### The band gaps of crystals that contain sulfur

For 9 crystals that contain sulfur, the band gaps were calculated with PBE+D3(BJ) using VASP, and the results are collected in the following table. All calculations start from structures relaxed earlier with PBE. No calculation is needed for the mean atomic mass, which is given by the formula.

| crystal | band gap (eV) | mean atomic mass (u) |
|---|---|---|
| Li3PSeS3 (Cm) | 2.448 | 28.4 |
| Al4AsPS3 (P-6m2) | 0.000 | 34.4 |
| ZnS (P6_3mc) | 2.034 | 48.7 |
| GeSnS4 (Cmmm) | 0.000 | 53.3 |
| Ag4GeCS6 (Cm) | 0.640 | 59.0 |
| MgHgS2 (R3m) | 0.728 | 72.3 |
| Zn3TeSeS (Cm) | 0.971 | 72.5 |
| RbLuSO (R3m) | 2.148 | 77.1 |
| CdHg4Te4S (Imm2) | 0.000 | 145.7 |

No clear relation between mean atomic mass and band gap appears in this table.